**Films that contain molybdenum: density of states near the Fermi level and work function**

For 9 films that contain molybdenum, the table gives the density of states near the Fermi level and work function that r2SCAN calculations in VASP yield. Before these calculations, the crystal structures were relaxed with PBEsol.

```
crystal        crystal structure                     film  DOS within 0.2 eV of the Fermi level (states/eV per atom)  work function (eV)
MoSiGe(110)                 C2/m                   12.0 Å                                                       0.46               4.999
TaCo2Mo(110)                Pmmm                    6.5 Å                                                       1.17               4.854
TaW2Mo(010)                 Cmm2                    9.0 Å                                                       0.60               4.795
NiMoP2(11-20)           P6_3/mmc                    8.3 Å                                                       0.52               4.723
NbWMo(11-20)                P3m1                    6.7 Å                                                       0.88               4.678
WMo2Ge(001)                    –  10 Å, Ge at the surface                                                       0.48               4.592
W2Mo(001)                 I4/mmm                   14.2 Å                                                       0.79               4.056
Al4RuMo(010)                Cmmm                   12.7 Å                                                       0.59               3.864
Nb2WMo2(0001)               R-3m                   13.8 Å                                                       0.70               3.823
```

Knowing the density of states near the Fermi level of a crystal in this table tells us little about its work function.